Listed are 13 crystals that contain chromium with their maximum atomic spin moment and formation energy, as calculated in VASP 6.6.1 with PBEsol.

<table>
<tr><th>crystal</th><th>structure</th><th>max. spin moment of an atom (μB)</th><th>formation energy (eV/atom)</th></tr>
<tr><td>Cr3RuAs4</td><td>P2/m</td><td>2.602</td><td>-0.14</td></tr>
<tr><td>ZrCrSb2</td><td>P-3m1</td><td>2.821</td><td>-0.29</td></tr>
<tr><td>CrFe4SiB2</td><td>I4/mcm</td><td>1.318</td><td>-0.39</td></tr>
<tr><td>CrRu3Si4</td><td>R3</td><td>1.184</td><td>-0.61</td></tr>
<tr><td>CrInBr3</td><td>P2_1/c</td><td>3.629</td><td>-0.71</td></tr>
<tr><td>Cr2S3</td><td>R-3</td><td>2.482</td><td>-0.75</td></tr>
<tr><td>CsCrS2</td><td>R-3m</td><td>2.924</td><td>-0.88</td></tr>
<tr><td>Ba2CrHgS4</td><td>P4/mmm</td><td>3.215</td><td>-1.19</td></tr>
<tr><td>Zr3Nb2Cr3N8</td><td>Pm</td><td>2.260</td><td>-1.22</td></tr>
<tr><td>La2MnCrS6</td><td>Fm-3m</td><td>3.175</td><td>-1.27</td></tr>
<tr><td>KCrAs2O7</td><td>C2</td><td>2.766</td><td>-1.53</td></tr>
<tr><td>Hf3Ti3Cr2N8</td><td>Immm</td><td>2.355</td><td>-1.59</td></tr>
<tr><td>TaCrO4</td><td>I4_1md</td><td>2.740</td><td>-2.55</td></tr>
</table>

In this set, maximum atomic spin moment and formation energy appeared unrelated. KCrAs2O7 and TaCrO4 had nearly the same maximum atomic spin moment (2.766 μB and 2.740 μB) but clearly different formation energy: -1.53 eV/atom against -2.55 eV/atom. At the top of the range in maximum atomic spin moment stood CrInBr3 with 3.629 μB, and at the bottom CrRu3Si4 with 1.184 μB.